## Worked example: maximum atomic spin moment and gap between filled and empty levels of point defects in crystals that contain oxygen

Consider the 10 point defects in crystals that contain oxygen in the table below, whose maximum atomic spin moment and gap between filled and empty levels have been obtained from B3PW91 calculations run in VASP 6.6.1. The crystal structures used here had been relaxed beforehand with another method, r2SCAN.

```
crystal     crystal structure                      defect  max. spin moment of an atom (μB)  gap between filled and empty levels (eV)
LiNbO3                    R3c  Zn-doped, cell of 40 atoms                              0.72                                     2.320
La2O3                   P-3m1  Pb-doped, cell of 45 atoms                              0.23                                     1.604
Li3TaO4                 I-43m  Zn-doped, cell of 32 atoms                              0.43                                     1.589
CaTaAlO5                 C2/c  Cd-doped, cell of 32 atoms                              0.30                                     1.004
LiO                  P6_3/mmc  Fe-doped, cell of 72 atoms                              0.74                                     0.954
ScVO4                I4_1/amd  Hf-doped, cell of 48 atoms                              0.17                                     0.806
LiNbO2               P6_3/mmc   B-doped, cell of 32 atoms                              0.27                                     0.283
InCuO2                   R-3m   P-doped, cell of 28 atoms                              0.14                                     0.000
Mg3ZnGe2O8               R-3m  In-doped, cell of 28 atoms                              0.22                                     0.000
LiTaO3                    R3c  Pb-doped, cell of 40 atoms                              0.16                                     0.000
```

As a rule, though not without exceptions, a larger maximum atomic spin moment goes together with a larger gap between filled and empty levels in this table. A case that runs against it is Fe-doped LiO, whose maximum atomic spin moment of 0.74 μB exceeds the 0.23 μB of Pb-doped La2O3, while its gap between filled and empty levels of 0.954 eV is smaller than the value for Pb-doped La2O3, 1.604 eV.